Below you will find 9 crystals of space group R-3c that contain oxygen with their band gap and formation energy, all of them computed with r2SCAN in VASP 6.6.1.

| crystal | band gap (eV) | formation energy (eV/atom) |
|---|---|---|
| AlBO3 | 6.85 | -3.00 |
| SrHfO3 | 4.70 | -3.75 |
| Ga2O3 | 3.46 | -2.10 |
| ScInO3 | 2.51 | -2.72 |
| Rb6Br4O | 1.99 | -1.84 |
| Zr3O2 | 0.00 | -2.33 |
| CdPbO3 | 0.00 | -0.94 |
| NiBiO3 | 0.00 | -1.11 |
| Hf3O | 0.00 | -1.51 |

There is a general tendency for the formation energy to fall as the band gap rises, though not in every case. Compare Rb6Br4O and Zr3O2: the band gap is larger for Rb6Br4O (1.99 eV, against 0.00 eV), but the formation energy is higher (-1.84 eV/atom, against -2.33 eV/atom).